**Mean nearest-neighbour distance and surface energy of films that contain sodium**

Calculations with MACE-MPA-0 in MACE gave mean nearest-neighbour distance and surface energy for 13 films that contain sodium, as tabulated below.

| crystal | crystal structure | film | mean nearest-neighbour distance (Å) | surface energy (J/m²) |
|---|---|---|---|---|
| Na2MnCl4(010) | Pbam | 12.0 Å | 2.587 | 0.23 |
| NaMgAs(001) | P4/nmm | 14.4 Å | 2.856 | 0.27 |
| NaCrS2(11-20) | P-3m1 | 5.3 Å | 2.391 | 0.70 |
| NaLiY2Se4(010) | C2/m | 4.1 Å | 2.644 | 0.56 |
| NaCuSe(100) | P4/nmm | 8.1 Å | 2.589 | 0.38 |
| Na3In(100) | I4/mmm | 4.8 Å | 3.274 | 0.21 |
| NaCoO2(11-20) | R-3m | 4.4 Å | 1.963 | 0.91 |
| NaNbO3(10-11) | R-3 | 4.4 Å | 1.958 | 0.61 |
| NaBiSe2(001) | Fd-3m | 12.1 Å | 2.877 | 0.22 |
| Na2HgO2(100) | I4/mmm | 5.2 Å | 2.091 | 0.59 |
| Na2La2Sb2O(100) | Imm2 | 9.4 Å | 2.659 | 0.53 |
| Na2Zn(101) | I4/mcm | 9.0 Å | 2.947 | 0.24 |
| NaLaNi2O4(010) | Amm2 | 9.1 Å | 2.004 | 0.69 |

The largest mean nearest-neighbour distance in the table belongs to Na3In(100) at 3.274 Å, the smallest to NaNbO3(10-11) at 1.958 Å. Surface energy and mean nearest-neighbour distance tend to move in opposite directions: where surface energy is higher, mean nearest-neighbour distance is usually smaller. The tendency does not hold for Na2La2Sb2O(100) and Na2MnCl4(010). With surface energy values of 0.53 J/m² and 0.23 J/m², the mean nearest-neighbour distance of Na2La2Sb2O(100) is larger: 2.659 Å against 2.587 Å. The same deviation appears for NaCrS2(11-20) and NaNbO3(10-11). With 0.70 J/m² against 0.61 J/m², the surface energy of NaCrS2(11-20) is higher. Its mean nearest-neighbour distance, 2.391 Å, is nevertheless larger than that of NaNbO3(10-11), 1.958 Å.